## Maximum atomic spin moment, degree of spin polarisation near the Fermi level and density of states near the Fermi level across crystals that contain selenium

For 10 crystals that contain selenium, the maximum atomic spin moment, degree of spin polarisation near the Fermi level and density of states near the Fermi level were calculated with PBE. The calculations were run in CP2K, and the results are collected in the table below. Structural relaxation preceded these calculations and was done with PBE+D3(BJ). Mean atomic masses are taken from the formula of each crystal.

```
crystal,structure,max. spin moment of an atom (μB),degree of spin polarisation (%),mean atomic mass (u),DOS within 0.2 eV of the Fermi level (states/eV per atom)
VReTeSe3,P3m1,0.883,12.9,100,0.62
Ti2VTe3Se3,P3m1,1.522,28.7,85,0.50
VMoSe2S2,P3m1,0.921,39.3,61,0.27
VSn2Te3Se3,P3m1,2.040,41.1,101,0.62
Zr2VTe3Se3,P3m1,1.776,44.7,95,0.47
HfTaVSe6,R3,1.925,49.7,98,0.43
Hf2VTe3Se3,P3m1,1.792,49.9,114,0.43
HfVTe2Se2,Pm,1.902,60.3,107,0.46
ZrVSe2S2,P3m1,1.469,64.4,61,0.36
VSn2Se3S3,P3m1,1.592,72.7,69,0.26
```

The degree of spin polarisation near the Fermi level and the density of states near the Fermi level tend to move in opposite directions. The tendency does not hold for HfVTe2Se2 and VMoSe2S2. Of the two, HfVTe2Se2 has the higher degree of spin polarisation near the Fermi level, at 60.3 % compared with 39.3 %. Its density of states near the Fermi level, however, is higher: 0.46 states/eV per atom compared with 0.27 states/eV per atom. Down the group, the density of states near the Fermi level falls at each step: Ti2VTe3Se3 0.50 states/eV per atom, Zr2VTe3Se3 0.47 states/eV per atom, Hf2VTe3Se3 0.43 states/eV per atom. The 3 crystals that contain sulfur have a mean density of states near the Fermi level of 0.30 states/eV per atom. For the others, the mean is 0.50 states/eV per atom.